Calculated effective hole mass and minimum direct gap of crystals that contain phosphorus

The table lists the effective hole mass and minimum direct gap of 8 crystals that contain phosphorus. All values were calculated with GLLB-SC in GPAW. The geometries come from an earlier relaxation with PBEsol.

| crystal | structure | hole mass (mₑ) | minimum direct gap (eV) |
|---|---|---|---|
| ZnSnP2 | I-42d | 0.2 | 1.67 |
| Ga3AsP2 | P3m1 | 0.2 | 2.15 |
| Ga3AsP2 | Cc | 0.2 | 2.29 |
| Ga2InP3 | I-4m2 | 0.2 | 2.18 |
| GaB2PN2 | P3m1 | 0.4 | 1.08 |
| Ga3P2N | Cmc2_1 | 0.6 | 2.87 |
| Sr2PCl | R-3m | 1.0 | 3.36 |
| CuPN2 | I-42d | 1.6 | 4.12 |

Among these crystals, 5 contain gallium. Their mean effective hole mass is 0.3 mₑ. For the rest it is 0.9 mₑ. The minimum direct gap tends to follow the effective hole mass. When the effective hole mass is larger, the minimum direct gap is mostly larger. GaB2PN2 and Ga3AsP2 (Cc) break the pattern. The effective hole mass is 0.4 mₑ for GaB2PN2 and 0.2 mₑ for Ga3AsP2 (Cc). The minimum direct gap is 1.08 eV for GaB2PN2 and 2.29 eV for Ga3AsP2 (Cc), so that of GaB2PN2 is smaller.